## Results on minimum optical phonon frequency and Young's modulus for crystals of space group C2/m that contain carbon

This report covers 14 crystals of space group C2/m that contain carbon. Their minimum optical phonon frequency and Young's modulus were obtained from PET-MAD-S 1.6 calculations carried out in UPET 0.3.1 and are given in the following table. The mean atomic mass listed in the table is not a result of the calculations but follows directly from the chemical formula.

| crystal | min. optical phonon at Γ (cm⁻¹) | Young's modulus (GPa) | mean atomic mass (u) |
|---|---|---|---|
| Ti4CN3 | 204.9 | 405 | 31 |
| TiNbCN | 165.9 | 384 | 42 |
| Zr4TiC5 | 161.8 | 382 | 47 |
| Ge3C | 47.9 | 62 | 57 |
| Hf2Ti6CN3 | 55.2 | 258 | 58 |
| Hf2V2CN3 | 115.2 | 351 | 64 |
| Sr2ZrAs4C | -370.1 | 73 | 72 |
| WCS | 80.1 | 304 | 76 |
| Hf5TiC6 | 108.5 | 418 | 84 |
| Ta3NbC4 | 40.3 | 349 | 85 |
| ZrTa6C7 | 78.1 | 369 | 90 |
| Hf3C2N | 105.8 | 406 | 96 |
| HfTa4C5 | 80.9 | 362 | 96 |
| W6C5 | 84.7 | 461 | 106 |

Among all entries, the Young's modulus is highest for W6C5, with 461 GPa, and lowest for Ge3C, with 62 GPa. Crystals with a higher minimum optical phonon frequency tend to have a higher Young's modulus as well, although the relation is not strict. This does not hold for TiNbCN and W6C5. The minimum optical phonon frequency is 165.9 cm⁻¹ for TiNbCN and 84.7 cm⁻¹ for W6C5, while the Young's modulus is 384 GPa and 461 GPa, so the Young's modulus of TiNbCN is lower.

As is customary, imaginary phonon frequencies are reported in the table as negative numbers. Their occurrence indicates that this form of the structure is not stable.